The values in the table were obtained from GFN1-xTB calculations in tblite and cover the volume per atom and density of 6 crystals that contain phosphorus. The mean atomic mass in the table was not a result of the calculations but followed from the formula of each crystal.

```
crystal      structure  volume per atom (Å³)  density (g/cm³)  mean atomic mass (u)
Al6SbP5           Pmm2                  21.9             2.77                    37
Al2InAsP2         P3m1                  23.1             3.67                    51
AlGa3SbAsP2       Amm2                  23.7             4.33                    62
Al2In4SbP5          Cm                  25.1             4.36                    66
GaIn4AsP4         Imm2                  25.8             4.69                    73
In8SbAsP6           Cm                  27.5             4.90                    81
```

The volume per atom and the density put the crystals in exactly the same order.